# Table of formation energy and mean nearest-neighbour distance for crystals of space group R-3m

The table below lists the formation energy and mean nearest-neighbour distance of 11 crystals of space group R-3m, calculated with MACE-MPA-0 in MACE 0.3.16.

| crystal | formation energy (eV/atom) | mean nearest-neighbour distance (Å) |
|---|---|---|
| Ca2HgB2O6 | -2.36 | 1.68 |
| Y2Sc3N5 | -1.83 | 2.32 |
| ZrHfC2 | -0.95 | 2.34 |
| ZrCdN2 | -0.71 | 2.31 |
| Ti2FePt3 | -0.52 | 2.63 |
| Co3Ni2Si10 | -0.44 | 2.31 |
| InAuS2 | -0.38 | 2.39 |
| Al3Cu4 | -0.01 | 2.59 |
| W4Mo | 0.00 | 2.74 |
| BeAl | 0.28 | 2.52 |
| WMo | 0.39 | 2.71 |

In most cases, the crystal with the larger mean nearest-neighbour distance also has the higher formation energy. Compare ZrHfC2 and Co3Ni2Si10: ZrHfC2 has a larger mean nearest-neighbour distance, 2.34 Å against 2.31 Å, and still its formation energy of -0.95 eV/atom is lower than the -0.44 eV/atom of Co3Ni2Si10.